## Comparison of crystals that contain tungsten by formation energy, volume per atom and density of states near the Fermi level

The 9 crystals that contain tungsten in the table were treated with r2SCAN in the unnamed code, and their formation energy, volume per atom and density of states near the Fermi level are given as calculated. The column of mean atomic mass is fixed by the composition and does not depend on the calculations. Whether every crystal listed here can actually be made is not settled by such calculations, and some are known only on paper.

```
crystal           formation energy (eV/atom)  volume per atom (Å³)  DOS within 0.2 eV of the Fermi level (states/eV per atom)  mean atomic mass (u)
Ta2WCN2 (P3m1)                        -0.902                 10.69                                                      0.077                    98
HfAlWC (P-6m2)                        -0.414                 14.61                                                      0.530                   100
Ti2TaWSi4 (Pmm2)                      -0.296                 15.04                                                      0.432                    72
W3Si4 (I4/mmm)                        -0.271                 13.74                                                      0.169                    95
TiWSi2Ge2 (Amm2)                      -0.189                 14.52                                                      0.356                    72
TiAl2W (P4/mmm)                       -0.174                 15.59                                                      0.638                    71
TaW3Mo (Fmm2)                         -0.053                 16.20                                                      0.397                   166
Nb2W3 (Fmmm)                          -0.046                 16.59                                                      0.503                   147
TiWSiC3 (P3m1)                         0.025                 12.09                                                      0.353                    49
```

Crystals with a higher density of states near the Fermi level tend to have a larger volume per atom as well. Compared with TaW3Mo, HfAlWC has a higher density of states near the Fermi level (0.530 states/eV per atom against 0.397 states/eV per atom) but a smaller volume per atom (14.61 Å³ against 16.20 Å³), contrary to the trend. No crystal in the table exceeds TiAl2W in density of states near the Fermi level, at 0.638 states/eV per atom, and none falls below Ta2WCN2, at 0.077 states/eV per atom.